Calculated values (MACE-MPA-0+D3(BJ), MACE) of the Young's modulus and Poisson's ratio for 14 crystals that contain nitrogen follow.

```
crystal	structure	Young's modulus (GPa)	Poisson's ratio
Si2PbN4	Imma	325.4	0.265
InSiCN	P3m1	206.7	0.295
GaB3N4	P-43m	497.5	0.232
Al2GaInN4	P-4m2	233.3	0.283
Al5GaN6	P3m1	271.6	0.251
Y2AlGaIn2N6	Pm	194.0	0.308
Sc3Ga5N8	I-4m2	155.5	0.325
BaNa2MgPNO8	P3	100.9	0.269
ScAlInN3	P2_1/m	315.4	0.265
YSc2In3N6	C2/m	289.2	0.241
Y2Sc9GaN12	C2/m	345.5	0.199
Sc7AlN8	Fmm2	200.1	0.305
Y2Sc3GaN6	Cm	265.3	0.237
Y2InN3	C2/m	243.4	0.247
```

The highest Young's modulus in the table belongs to GaB3N4 (497.5 GPa), the lowest to BaNa2MgPNO8 (100.9 GPa). Crystals with a higher Young's modulus mostly have a lower Poisson's ratio. Si2PbN4 and Y2Sc3GaN6 do not fit. The Young's modulus is higher for Si2PbN4 (325.4 GPa against 265.3 GPa), while the Poisson's ratio of Si2PbN4 is higher (0.265 against 0.237).